Calculated substitution energy and density of states near the Fermi level for aluminium-doped crystals that contain lead

The table lists the substitution energy and density of states near the Fermi level of 6 aluminium-doped crystals that contain lead, calculated with PBEsol in VASP.

```
crystal,crystal structure,defect,substitution energy (eV),DOS within 0.4 eV of the Fermi level (states/eV per atom)
Si11Pb,P3m1,"Al-doped, cell of 48 atoms",0.5,0.10
Si3Pb,P-4m2,"Al-doped, cell of 32 atoms",-0.6,0.21
Nb3Pb,Pm-3n,"Al-doped, cell of 32 atoms",-1.0,1.15
In4Sn3Pb,I-42m,"Al-doped, cell of 32 atoms",0.4,0.55
ZnPd6Pb,P4/mmm,"Al-doped, cell of 32 atoms",-1.4,0.79
Rh3Pb2Se2,R-3m,"Al-doped, cell of 28 atoms",-0.5,0.46
```

With 0.5 eV, Al-doped Si11Pb shows the highest substitution energy of the crystals listed, whereas Al-doped ZnPd6Pb shows the lowest substitution energy, -1.4 eV. Across the table, density of states near the Fermi level and substitution energy tend to run in opposite directions: crystals with a higher density of states near the Fermi level mostly have a lower substitution energy. Al-doped In4Sn3Pb and Al-doped Si3Pb depart from this tendency. Al-doped In4Sn3Pb has the higher density of states near the Fermi level (0.55 states/eV per atom against 0.21 states/eV per atom), yet its substitution energy (0.4 eV) is higher than that of Al-doped Si3Pb (-0.6 eV).

Defect energies are for neutral defects, with atoms exchanged against the pure elements.